# Calculated maximum atomic spin moment and maximum gap near the Fermi level of magnesium-doped crystals

We calculated the maximum atomic spin moment and maximum gap near the Fermi level of 7 magnesium-doped crystals with r2SCAN, using GPAW, and collected the results in the table.

```
crystal   crystal structure                      defect  max. spin moment of an atom (μB)  max. gap near the Fermi level (eV)
Al2SiO5                 P-1  Mg-doped, cell of 32 atoms                             0.088                               6.545
Al2O3                  C2/m  Mg-doped, cell of 30 atoms                             0.088                               5.494
AlN                wurtzite  Mg-doped, cell of 36 atoms                             0.102                               4.654
Li3SbS3                 R-3  Mg-doped, cell of 28 atoms                             0.137                               2.052
ScAlN2                   Cm  Mg-doped, cell of 24 atoms                             0.184                               3.202
NaAlI4                 Pnma  Mg-doped, cell of 24 atoms                             0.201                               2.409
Zn2Co3O8             P6_3mc  Mg-doped, cell of 26 atoms                             0.693                               0.464
```

Crystals with a larger maximum atomic spin moment mostly have a smaller maximum gap near the Fermi level. One pair that goes against it is Mg-doped ScAlN2 (maximum atomic spin moment 0.184 μB, maximum gap near the Fermi level 3.202 eV) and Mg-doped Li3SbS3 (maximum atomic spin moment 0.137 μB, maximum gap near the Fermi level 2.052 eV). Mg-doped ScAlN2 has the larger maximum atomic spin moment, yet its maximum gap near the Fermi level is larger.